**Table of substitution energy and density of states near the Fermi level: point defects in crystals that contain phosphorus**

The table gives substitution energy and density of states near the Fermi level for 11 point defects in crystals that contain phosphorus, calculated with PBEsol in Quantum ESPRESSO 7.5.

```
crystal     crystal structure                      defect  substitution energy (eV)  DOS within 0.4 eV of the Fermi level (states/eV per atom)
CoP                      Pnma  Ni-doped, cell of 32 atoms                      0.58                                                        0.5
SnP                 rock salt  Ge-doped, cell of 32 atoms                      0.43                                                        0.3
BaPd2P2                  Fmmm  Se-doped, cell of 30 atoms                     −0.06                                                        0.4
AlGa3PN3                 P3m1   S-doped, cell of 32 atoms                      1.76                                                        0.1
Li2AgP               P6_3/mmc  Mn-doped, cell of 24 atoms                      0.75                                                        0.2
MgPd5P                 P4/mmm  Li-doped, cell of 28 atoms                      1.27                                                        0.4
Ga4Sb3P                 P-43m  Cd-doped, cell of 32 atoms                      0.63                                                        0.2
Sc2PCl3                P4/mmm  Hf-doped, cell of 24 atoms                      0.96                                                        0.3
Be2Si2As3P                 Pm  Ga-doped, cell of 32 atoms                     −0.36                                                        0.1
NbAsP                    C2/m  Se-doped, cell of 36 atoms                      0.09                                                        0.2
B2PN                     P3m1  Si-doped, cell of 48 atoms                      1.23                                                        0.0
```

The lowest substitution energy is that of Ga-doped Be2Si2As3P, −0.36 eV. The highest is that of S-doped AlGa3PN3, 1.76 eV. Knowing the substitution energy of a crystal in this table says little about its density of states near the Fermi level.

All defects are taken as neutral, with energies referred to the pure elements as the source and sink of atoms.